For 13 point defects in crystals that contain gallium, I calculated the change in volume per atom, distance to the site's neighbours and substitution energy with PET-OMat-S+D3(BJ) in UPET 0.3.1, and the results are in the table below.

```
crystal,crystal structure,defect,change in volume (%),mean distance to neighbours (Å),substitution energy (eV)
GaAlAs2,P3m1,"Be-doped, cell of 48 atoms",-1.15,2.285,0.74
GaInO3,R32,"Zr-doped, cell of 40 atoms",0.08,2.129,-4.53
GaInSbP,Pm,"Pb-doped, cell of 32 atoms",1.02,2.828,0.93
Ga3InTe4,P3m1,"Zn-doped, cell of 32 atoms",-0.55,2.640,0.34
Ga2S3,P6_1,"As-doped, cell of 30 atoms",0.40,2.435,1.99
Al2Ga3In3As8,P3m1,"Pb-doped, cell of 48 atoms",1.54,2.778,1.24
GaTlTeSe,P-6m2,"Sb-doped, cell of 32 atoms",-0.31,2.643,1.10
Ga3InSe4,P3m1,"Sn-doped, cell of 48 atoms",0.03,2.636,0.64
Ga6As5P,P3m1,"Si-doped, cell of 36 atoms",-0.25,2.346,1.08
MgGaInO4,R3m,"Sn-doped, cell of 28 atoms",1.05,2.156,0.77
GaIn3Se4,P3m1,"Br-doped, cell of 32 atoms",0.67,2.812,-0.02
GaCuSe2,I-42d,"Fe-doped, cell of 32 atoms",-0.68,2.384,1.05
AlGa2InO6,R3,"Sn-doped, cell of 40 atoms",0.13,2.117,0.87
```

Looking at substitution energy, As-doped Ga2S3 comes out highest at 1.99 eV and Zr-doped GaInO3 lowest at -4.53 eV. I can't see any clear relation between the distance to the site's neighbours and the substitution energy in this table. Although Zr-doped GaInO3 and Sn-doped AlGa2InO6 are nearly matched in distance to the site's neighbours (2.129 Å and 2.117 Å), their substitution energy is quite different, -4.53 eV for Zr-doped GaInO3 and 0.87 eV for Sn-doped AlGa2InO6.